Below, 6 crystals of space group P1 that contain germanium are compared by their lattice parameter a and lattice parameter b. Every entry is a calculated result, obtained with AM05 in SIESTA.

| crystal | a (Å) | b (Å) |
|---|---|---|
| SiGe | 5.7528 | 5.8956 |
| Cu4SiGeS6 | 6.3523 | 6.3778 |
| Li4SiGeS6 | 6.3529 | 6.5684 |
| Ag4SiGeS6 | 6.5693 | 6.6393 |
| Si10Ge5Sn | 6.8596 | 7.9211 |
| Si5GeSn2 | 7.0594 | 8.1534 |

Ranked by lattice parameter a, the crystals fall into the very same sequence as when ranked by lattice parameter b. The lattice parameter b ranges from 5.8956 Å for SiGe to 8.1534 Å for Si5GeSn2.